### Electron affinity, surface energy relative to the bulk and H2 and band gap of films that contain silicon

We collect here the electron affinity, surface energy relative to the bulk and H2 and band gap of 6 films that contain silicon. LDA calculations in VASP 6.6.1 provide every value.

```
crystal         crystal structure              film  electron affinity (eV)  surface energy against bulk and H2 (J/m²)  band gap (eV)
SiC(10-10)               wurtzite  13.3 Å, H-capped                   2.650                                      -0.09          2.442
SiGe2(100)                 Pmn2_1   7.8 Å, H-capped                   3.526                                       0.21          1.117
SiGe2Sn(11-20)               P3m1   8.2 Å, H-capped                   3.664                                       0.23          1.154
SiGe(100)                    Pmma   9.9 Å, H-capped                   3.668                                       0.20          0.948
SiGeSn2(11-20)                R3m   6.3 Å, H-capped                   3.822                                       0.13          1.029
Si2Ge3Sn(010)                Imm2  18.0 Å, H-capped                   3.841                                       0.21          0.396
```

We find no clear connection between the electron affinity and the surface energy relative to the bulk and H2 among these crystals. SiGe2Sn(11-20) has the highest surface energy relative to the bulk and H2 in the table, 0.23 J/m², and SiC(10-10) the lowest, -0.09 J/m².